The table lists the work function, net spin moment per atom and density of states near the Fermi level of 8 films that contain aluminium. All values were calculated with PBEsol in VASP. The structures used here were not relaxed with the same method. Their relaxation had been done with PBE.

<table>
<tr><th>crystal</th><th>crystal structure</th><th>film</th><th>work function (eV)</th><th>net moment per atom (μB)</th><th>DOS within 0.2 eV of the Fermi level (states/eV per atom)</th></tr>
<tr><td>Al2CoRh(110)</td><td>P4/mmm</td><td>6.2 Å</td><td>4.9</td><td>0.06</td><td>0.6</td></tr>
<tr><td>VAl3(100)</td><td>I4/mmm</td><td>7.5 Å</td><td>4.5</td><td>0.13</td><td>0.6</td></tr>
<tr><td>MnCrAlSb(001)</td><td>P2_1</td><td>9.9 Å</td><td>4.2</td><td>1.20</td><td>0.8</td></tr>
<tr><td>Al3CoCuRu(010)</td><td>Amm2</td><td>6.2 Å</td><td>4.9</td><td>0.02</td><td>0.6</td></tr>
<tr><td>LaCeAl2Si2(010)</td><td>Imm2</td><td>4.3 Å</td><td>3.1</td><td>0.24</td><td>1.6</td></tr>
<tr><td>MnAl2Ni(110)</td><td>P4/mmm</td><td>4.0 Å</td><td>4.6</td><td>0.81</td><td>0.8</td></tr>
<tr><td>Mn2Al5(100)</td><td>P4/mbm</td><td>4.4 Å</td><td>4.2</td><td>0.76</td><td>0.8</td></tr>
<tr><td>MnAl2Cu(110)</td><td>P4/mmm</td><td>8.0 Å</td><td>4.7</td><td>0.67</td><td>0.6</td></tr>
</table>

Where the density of states near the Fermi level is higher, the work function is usually smaller. MnAl2Ni(110) and VAl3(100) form an exception. MnAl2Ni(110) has the higher density of states near the Fermi level of the two, with 0.8 states/eV per atom against 0.6 states/eV per atom. Its work function, however, is larger, with 4.6 eV against 4.5 eV.